# Calculated density and elastic constant C13 of crystals that contain aluminium

For 9 crystals that contain aluminium, the density and elastic constant C13 were calculated with PBEsol using VASP and are given below.

\begin{tabular}{lrr}
\hline
crystal & density (g/cm³) & C13 (GPa) \\
\hline
TaAlPt2 (P4/mmm) & 16.49 & 222 \\
Lu2ScAlO6 (R3) & 7.49 & 115 \\
Al3NiAg2 (P4/mmm) & 6.80 & 111 \\
AlBAsN (P3m1) & 4.26 & 52 \\
AlIn2SbP2 (I-4m2) & 4.65 & 49 \\
AlGaIn2S6 (P-6m2) & 4.17 & 48 \\
AlAgHg2Te4 (I-42m) & 6.75 & 39 \\
Al3BiSbAs (P3m1) & 4.82 & 29 \\
NaAlSi (P4/nmm) & 2.10 & 20 \\
\hline
\end{tabular}

With 222 GPa, the elastic constant C13 of TaAlPt2 is the highest in the table. That of NaAlSi, 20 GPa, is the lowest. A higher elastic constant C13 is in general accompanied by a higher density. An exception is formed by AlBAsN and AlAgHg2Te4: AlBAsN has the higher elastic constant C13 (52 GPa against 39 GPa), yet its density is lower (4.26 g/cm³ against 6.75 g/cm³).